Calculations with revPBE in SIESTA gave the mean nearest-neighbour distance and density of states near the Fermi level of 9 films with (110) faces, which are listed here.

```
crystal           crystal structure                    film  mean nearest-neighbour distance (Å)  DOS within 0.2 eV of the Fermi level (states/eV per atom)
LaMgAlAu(110)                 F-43m                  12.7 Å                                 3.01                                                       0.56
La3Sc2InCu6(110)                  –  7 Å, Sc at the surface                                 2.87                                                       1.08
LaInCu2(110)                      –  7 Å, In at the surface                                 2.84                                                       0.67
La3InCu6Au2(110)                  –  7 Å, Au at the surface                                 2.80                                                       0.59
La3InCu6Pd2(110)                  –  7 Å, Pd at the surface                                 2.78                                                       0.49
W(110)                          bcc                   4.5 Å                                 2.63                                                       0.92
TiZn2Ni2Au(110)                P4mm                   6.3 Å                                 2.53                                                       0.64
AlNi(110)                 CsCl type                   4.1 Å                                 2.50                                                       0.74
TiN(110)                  rock salt                  10.4 Å                                 2.07                                                       0.48
```

The mean nearest-neighbour distance and the density of states near the Fermi level show no clear relation in this table. At 1.08 states/eV per atom, the density of states near the Fermi level of La3Sc2InCu6(110) is the highest in the set. That of TiN(110), 0.48 states/eV per atom, is the lowest. Although La3Sc2InCu6(110) and LaInCu2(110) differ little in mean nearest-neighbour distance, with 2.87 Å and 2.84 Å, the density of states near the Fermi level is 1.08 states/eV per atom for La3Sc2InCu6(110) and 0.67 states/eV per atom for LaInCu2(110).